## Crystals of space group P4mm that contain arsenic: volume per atom and density

Here are volume per atom and density for 8 crystals of space group P4mm that contain arsenic. The calculations used PBE and were carried out in VASP 6.6.1. The mean atomic mass is not a result of the calculations. It follows from the formula.

```
crystal,volume per atom (Å³),mean atomic mass (u),density (g/cm³)
Al3B2As,13.25,29.6,3.71
B3As2,12.86,36.5,4.71
Al3BAs2,18.78,40.3,3.56
Al2As,19.84,43.0,3.60
Sc2GaSbAs2,22.79,71.9,5.24
GaAs3,20.54,73.6,5.95
GaAsSe3,26.60,76.3,4.76
GaIn2As3,23.28,87.4,6.23
```

The volume per atom ranges from 12.86 Å³ for B3As2 to 26.60 Å³ for GaAsSe3. Where the mean atomic mass is higher, the volume per atom is usually larger too. B3As2 and Al3B2As run against this tendency. The mean atomic mass of B3As2 is higher, at 36.5 u against 29.6 u. Yet its volume per atom is smaller, at 12.86 Å³ against 13.25 Å³. The 3 crystals that contain boron have a mean volume per atom of 14.96 Å³. The others have a mean of 22.61 Å³.